**Calculated volume per atom and maximum zone-centre phonon frequency without LO shift of crystals of space group I4mm**

Listed are 15 crystals of space group I4mm with their volume per atom and maximum zone-centre phonon frequency without LO shift, as calculated by SevenNet-0 in SevenNet.

```
crystal	volume per atom (Å³)	max. phonon at Γ, no LO shift (cm⁻¹)
LuYMgO4	12.02	828.1
LaMgScO4	12.63	770.9
HfSnPb2O6	14.33	759.6
CaTiCuO4	11.14	747.5
Sr2CaHf2O7	14.66	739.4
LaMgInO4	13.03	731.9
YScAlN3	11.96	708.0
HfTa2Nb2N5	11.14	675.0
LaYCdO4	15.35	649.1
KLi2AuO2	15.19	617.4
TaSbS5	35.08	453.7
EuFe2AsP	16.22	376.7
SmMn2AlAs	17.11	323.0
LaNi2SiGe	16.89	304.2
BaLaMn2Sb4	28.82	155.4
```

A higher maximum zone-centre phonon frequency without LO shift mostly goes with a smaller volume per atom. The tendency does not hold for HfSnPb2O6 compared with HfTa2Nb2N5. With maximum zone-centre phonon frequency without LO shift values of 759.6 cm⁻¹ and 675.0 cm⁻¹, their volumes per atom are 14.33 Å³ and 11.14 Å³, so the volume per atom of HfSnPb2O6 is larger. The highest maximum zone-centre phonon frequency without LO shift in the table is found for LuYMgO4 (828.1 cm⁻¹), the lowest for BaLaMn2Sb4 (155.4 cm⁻¹). Averaged over the 8 crystals that contain oxygen, the maximum zone-centre phonon frequency without LO shift is 730.5 cm⁻¹. For the remaining crystals the average is 428.0 cm⁻¹.